Point defects in crystals that contain oxygen and their maximum shift of a host atom and outward shift of the neighbours

Using SevenNet 0.13.0 at the SevenNet-l3i5 level, we obtain the maximum shift of a host atom and outward shift of the neighbours for 11 point defects in crystals that contain oxygen. The table below summarizes them.

| crystal | crystal structure | defect | max. shift of a host atom (Å) | mean outward shift of neighbours (Å) |
|---|---|---|---|---|
| Li3TaO4 | I-43m | O vacancy (next to 5 Li and 1 Ta), cell of 31 atoms | 0.24 | 0.112 |
| ZrO2 | P2_1/c | O vacancy (3-fold site), cell of 23 atoms | 0.12 | 0.005 |
| TeO2 | P4_12_12 | Te vacancy, cell of 23 atoms | 1.05 | 0.331 |
| ScAlGa6O12 | P1 | O vacancy (site 3 of 12), cell of 39 atoms | 0.27 | −0.070 |
| BaZrO3 | Cmmm | O vacancy (site 1 of 2), +1.2% biaxial strain in the (110) plane, cell of 29 atoms | 0.14 | 0.028 |
| Na3VH6O7 | R3 | Na vacancy, cell of 33 atoms | 0.42 | 0.145 |
| ZrTi3O8 | Pm | O vacancy (site 8 of 8), cell of 23 atoms | 0.24 | −0.010 |
| TiIrO4 | P-42_1m | Ti vacancy, cell of 23 atoms | 0.24 | 0.133 |
| InGaZnO4 | R3m | Ga-on-Zn antisite, cell of 28 atoms | 0.11 | −0.108 |
| BaSrTa2O6 | P4/mmm | O vacancy (site 2 of 3), cell of 29 atoms | 0.12 | −0.124 |
| Ti3NbO8 | Cmmm | O vacancy (site 3 of 3), cell of 23 atoms | 0.36 | 0.267 |

Among these crystals, the Te vacancy in TeO2 has the largest outward shift of the neighbours, 0.331 Å, and the O vacancy in BaSrTa2O6 the smallest, −0.124 Å. The table shows a general tendency for the maximum shift of a host atom to rise as the outward shift of the neighbours rises. The O vacancy in BaZrO3 and the O vacancy in ScAlGa6O12 depart from the trend. With an outward shift of the neighbours of 0.028 Å, the O vacancy in BaZrO3 exceeds the O vacancy in ScAlGa6O12 (−0.070 Å), yet the maximum shift of a host atom of the O vacancy in BaZrO3, 0.14 Å, is smaller than that of the O vacancy in ScAlGa6O12, 0.27 Å.